The table lists 9 crystals that contain platinum with their mean nearest-neighbour distance, density and formation energy. All values were calculated with r2SCAN in VASP.

| crystal | structure | mean nearest-neighbour distance (Å) | density (g/cm³) | formation energy (eV/atom) |
|---|---|---|---|---|
| CsPt2Te3 | R-3m | 2.7975 | 7.4 | -0.73 |
| NbPt | Pmma | 2.7839 | 14.7 | -0.70 |
| BaPt | NiAs type | 2.9813 | 9.1 | -0.90 |
| VPt2Si3 | Pmc2_1 | 2.4300 | 10.2 | -0.63 |
| BaPt4O8 | R-3m | 2.0987 | 8.2 | -0.86 |
| Pt6SiSn2 | P-6 | 2.5239 | 15.7 | -0.42 |
| PtBi2 | Pa-3 | 2.8002 | 13.1 | -0.26 |
| Co2CuPtO4 | P2/c | 1.9057 | 9.1 | -1.08 |
| Ta5Pt2W | P-4m2 | 2.6344 | 18.0 | -0.38 |

PtBi2 has the highest formation energy in the table, -0.26 eV/atom. Co2CuPtO4 has the lowest, -1.08 eV/atom. As a tendency, the formation energy is higher in crystals whose density is higher. An exception to the trend: Co2CuPtO4 has a higher density than CsPt2Te3 (9.1 g/cm³ against 7.4 g/cm³), but a lower formation energy (-1.08 eV/atom against -0.73 eV/atom).